Density of states near the Fermi level and work function of films that contain yttrium: calculated values

This table collects density of states near the Fermi level and work function for 14 films that contain yttrium, all obtained from PBE calculations in GPAW.

```json
[
  {"crystal": "NaYInAg(110)", "crystal structure": "–", "film": "8 Å, In at the surface", "DOS within 0.2 eV of the Fermi level (states/eV per atom)": 0.7, "work function (eV)": 3.4},
  {"crystal": "Y2C(11-20)", "crystal structure": "–", "film": "7 Å, Y at the surface", "DOS within 0.2 eV of the Fermi level (states/eV per atom)": 0.9, "work function (eV)": 2.8},
  {"crystal": "YAlPd(10-10)", "crystal structure": "P-62m", "film": "18.6 Å", "DOS within 0.2 eV of the Fermi level (states/eV per atom)": 0.8, "work function (eV)": 3.0},
  {"crystal": "YCu(110)", "crystal structure": "CsCl type", "film": "7.4 Å", "DOS within 0.2 eV of the Fermi level (states/eV per atom)": 0.9, "work function (eV)": 3.2},
  {"crystal": "YBi(001)", "crystal structure": "rock salt", "film": "19.0 Å", "DOS within 0.2 eV of the Fermi level (states/eV per atom)": 0.1, "work function (eV)": 4.1},
  {"crystal": "YTaGa6(100)", "crystal structure": "I4mm", "film": "10.0 Å", "DOS within 0.2 eV of the Fermi level (states/eV per atom)": 0.4, "work function (eV)": 3.9},
  {"crystal": "YGa2(11-20)", "crystal structure": "–", "film": "13 Å, Ga at the surface", "DOS within 0.2 eV of the Fermi level (states/eV per atom)": 0.6, "work function (eV)": 4.3},
  {"crystal": "Y2ZnPt(110)", "crystal structure": "P4/mmm", "film": "5.0 Å", "DOS within 0.2 eV of the Fermi level (states/eV per atom)": 1.0, "work function (eV)": 3.3},
  {"crystal": "YB12(001)", "crystal structure": "Fm-3m", "film": "11.2 Å", "DOS within 0.2 eV of the Fermi level (states/eV per atom)": 0.2, "work function (eV)": 5.3},
  {"crystal": "YTe(11-20)", "crystal structure": "NiAs type", "film": "4.2 Å", "DOS within 0.2 eV of the Fermi level (states/eV per atom)": 0.8, "work function (eV)": 3.6},
  {"crystal": "YScPb(100)", "crystal structure": "I4/mmm", "film": "4.5 Å", "DOS within 0.2 eV of the Fermi level (states/eV per atom)": 1.7, "work function (eV)": 3.3},
  {"crystal": "YAs(001)", "crystal structure": "–", "film": "12 Å, Y at the surface", "DOS within 0.2 eV of the Fermi level (states/eV per atom)": 0.1, "work function (eV)": 3.9},
  {"crystal": "YB4(100)", "crystal structure": "P4/mbm", "film": "10.6 Å", "DOS within 0.2 eV of the Fermi level (states/eV per atom)": 0.2, "work function (eV)": 3.7},
  {"crystal": "YZr3(10-11)", "crystal structure": "–", "film": "10 Å, Y at the surface", "DOS within 0.2 eV of the Fermi level (states/eV per atom)": 1.3, "work function (eV)": 3.4}
]
```

The density of states near the Fermi level and the work function tend to move in opposite directions. Where the density of states near the Fermi level is higher, the work function is mostly smaller. One exception is YZr3(10-11) against YAlPd(10-10): YZr3(10-11) has the higher density of states near the Fermi level (1.3 states/eV per atom against 0.8 states/eV per atom), yet its work function is larger (3.4 eV against 3.0 eV). Likewise, YScPb(100) and Y2C(11-20) do not follow the tendency: although the density of states near the Fermi level of YScPb(100) (1.7 states/eV per atom) is higher than that of Y2C(11-20) (0.9 states/eV per atom), the work function of YScPb(100) (3.3 eV) is larger than that of Y2C(11-20) (2.8 eV).